Minimum direct gap, mean nearest-neighbour distance and density for a set of crystals that contain chlorine: calculated values

For 9 crystals that contain chlorine, the minimum direct gap, mean nearest-neighbour distance and density were calculated with SCAN using VASP 6.6.1. The results are collected in the following table.

| crystal | structure | minimum direct gap (eV) | mean nearest-neighbour distance (Å) | density (g/cm³) |
|---|---|---|---|---|
| CsSnBrCl2 | P4/mmm | 0.694 | 3.0367 | 3.70 |
| TlCl | Cmcm | 2.820 | 2.9438 | 6.56 |
| Cs3ScCl6 | Fm-3m | 4.706 | 2.8669 | 2.94 |
| Rb3ScCl6 | Fm-3m | 4.679 | 2.8189 | 2.54 |
| K3ScCl6 | Fm-3m | 4.639 | 2.7802 | 2.01 |
| Rb2SnCl6 | Fm-3m | 3.011 | 2.6928 | 3.23 |
| K2SnCl6 | P2_1/c | 3.400 | 2.6058 | 2.70 |
| LiCl | rock salt | 7.594 | 2.5330 | 2.17 |
| CsClO3 | R3m | 5.899 | 1.8278 | 3.77 |

Crystals with a larger mean nearest-neighbour distance tend to have a smaller minimum direct gap, although the relation is not strict. One departure from the trend concerns Cs3ScCl6 and Rb2SnCl6. With a mean nearest-neighbour distance of 2.8669 Å, Cs3ScCl6 lies above Rb2SnCl6 at 2.6928 Å, but its minimum direct gap, 4.706 eV, is larger than that of Rb2SnCl6, 3.011 eV.